Computed lattice parameter a, minimum optical phonon frequency and transverse speed of sound across crystals of space group I4/mmm

Using the unnamed code with HSE06, we obtained the lattice parameter a, minimum optical phonon frequency and transverse speed of sound of 11 crystals of space group I4/mmm, listed below.

| crystal | a (Å) | min. optical phonon at Γ (cm⁻¹) | transverse speed of sound (km/s) |
|---|---|---|---|
| Ti3C2N | 3.02 | 267.78 | 6.679 |
| Ti3VC4 | 4.25 | 256.40 | 6.550 |
| Al4Co2RhRu | 4.11 | 185.67 | 4.402 |
| TiCo2Si2 | 3.62 | 171.50 | 4.283 |
| V2In | 3.16 | 164.64 | 3.550 |
| Nb2Ru | 3.18 | 157.24 | 2.711 |
| Al4Co2CuRu | 3.94 | 140.94 | 4.245 |
| Hf3C2N | 3.25 | 138.43 | 4.042 |
| VCo2Si2 | 3.53 | 128.21 | 3.812 |
| Al4Co2AgRu | 4.00 | 118.85 | 3.917 |
| NbAl5Ir2 | 4.03 | 116.85 | 3.621 |

As a general tendency, the minimum optical phonon frequency is higher in crystals whose transverse speed of sound is higher. For Al4Co2AgRu and Nb2Ru the pattern is reversed: Al4Co2AgRu leads in transverse speed of sound (3.917 km/s against 2.711 km/s), yet its minimum optical phonon frequency is lower (118.85 cm⁻¹ against 157.24 cm⁻¹). The transverse speed of sound ranges from 2.711 km/s for Nb2Ru to 6.679 km/s for Ti3C2N.